I calculated formation energy, band gap and lattice parameter a for 16 crystals of space group P312 with HSE06, using the unnamed plane-wave code. The results are collected in the table below.

| crystal | formation energy (eV/atom) | band gap (eV) | a (Å) |
|---|---|---|---|
| ZrMoN2 | -0.9118 | 0.0 | 5.11 |
| TiMoN2 | -1.0190 | 0.0 | 4.90 |
| HfMoN2 | -0.8997 | 0.0 | 5.09 |
| TaAl10W | -0.2055 | 0.0 | 4.92 |
| TiAl10W | -0.1971 | 0.0 | 4.91 |
| Al10WMo | -0.2302 | 0.0 | 4.88 |
| VMoN2 | -0.7526 | 0.0 | 4.81 |
| NbAl10W | -0.2312 | 0.0 | 4.92 |
| KMnAgCl6 | -1.1089 | 1.5 | 6.76 |
| SrMoTeO6 | -1.8196 | 1.8 | 5.39 |
| KLiMnCl6 | -1.4137 | 2.4 | 6.36 |
| KNaMnCl6 | -1.4097 | 2.4 | 6.78 |
| GaBiTeO6 | -1.3421 | 3.7 | 5.15 |
| SrMnSO6 | -1.7367 | 3.8 | 4.74 |
| SrMnWO6 | -2.3003 | 3.9 | 5.06 |
| SrMnTeO6 | -1.8278 | 4.0 | 5.07 |

On the whole, a larger band gap goes with a lower formation energy in this table. GaBiTeO6 and SrMoTeO6 are an exception. GaBiTeO6 has the larger band gap (3.7 eV against 1.8 eV). Yet its formation energy is higher, at -1.3421 eV/atom against -1.8196 eV/atom. The highest formation energy in the table belongs to TiAl10W (-0.1971 eV/atom), the lowest to SrMnWO6 (-2.3003 eV/atom). The series TiMoN2 -1.0190 eV/atom, ZrMoN2 -0.9118 eV/atom, HfMoN2 -0.8997 eV/atom shows the formation energy rising at each step down the group. I separated the 4 crystals that contain aluminium from the rest. Their mean formation energy is -0.2160 eV/atom, that of the rest -1.3785 eV/atom.